Bulk modulus, density of states near the Fermi level and shear modulus of crystals of three elements

Below are bulk modulus, density of states near the Fermi level and shear modulus for 9 crystals of three elements. The values were computed with PBE, using VASP.

| crystal | bulk modulus (GPa) | DOS within 0.2 eV of the Fermi level (states/eV per atom) | shear modulus (GPa) |
|---|---|---|---|
| Ti3TaC4 (Pm-3m) | 271 | 0.22 | 193.20 |
| ZrTiGe2 (P4/mmm) | 108 | 0.30 | 35.87 |
| TaSiC2 (P6_3mc) | 199 | 0.35 | 97.36 |
| TiNb2N3 (I4/mmm) | 299 | 0.47 | 156.54 |
| ScTi3N4 (Pm-3m) | 255 | 0.39 | 181.52 |
| MnIrB4 (Pmm2) | 286 | 0.32 | 151.04 |
| TiAlRu2 (Heusler) | 211 | 0.91 | 93.51 |
| VAlC2 (P3m1) | 163 | 0.21 | 58.45 |
| ZrCrN2 (P4/mmm) | 226 | 0.37 | 147.02 |

Shear modulus ranges from 35.87 GPa for ZrTiGe2 to 193.20 GPa for Ti3TaC4. In most cases, the higher the shear modulus, the higher the bulk modulus. Compare Ti3TaC4 and TiNb2N3: shear modulus 193.20 GPa against 156.54 GPa, bulk modulus 271 GPa against 299 GPa. Here the higher shear modulus comes with a bulk modulus that is lower. The same departure occurs for ScTi3N4 relative to MnIrB4: with shear modulus at 181.52 GPa against 151.04 GPa, the bulk modulus of ScTi3N4 is lower, at 255 GPa against 286 GPa. The 3 crystals that contain nitrogen have a mean shear modulus of 161.69 GPa, the others one of 104.91 GPa.